Calculations with PBEsol+D3(BJ) in GPAW 26.7.0 give the density, formation energy, density of states near the Fermi level and lattice parameter c of the 7 crystals of space group I4/mmm collected in the table.

```
crystal  density (g/cm³)  formation energy (eV/atom)  DOS within 0.2 eV of the Fermi level (states/eV per atom)  c (Å)
SrN2                4.45                     -0.7294                                                      0.476   6.19
BaN2                5.24                     -0.7144                                                      0.531   6.54
MgAu2              13.94                     -0.4878                                                      0.299   8.91
AlAu2              14.78                     -0.3681                                                      0.228   8.77
CsN2                3.74                     -0.3089                                                      0.590   7.13
RbN2                3.14                     -0.2695                                                      0.598   6.77
GaAu2              15.82                     -0.1659                                                      0.272   8.83
```

No crystal in the table exceeds GaAu2 in density, which reaches 15.82 g/cm³ there, and none falls below RbN2, at 3.14 g/cm³. On the whole, the density is lower where the density of states near the Fermi level is higher, though the tendency is not without exceptions. An exception is BaN2: its density of states near the Fermi level is higher than that of SrN2 (0.531 states/eV per atom against 0.476 states/eV per atom), yet its density is higher (5.24 g/cm³ against 4.45 g/cm³). If we separate the 3 crystals that contain gold from the rest, we find a mean density of 14.85 g/cm³ for them and of 4.14 g/cm³ for the others.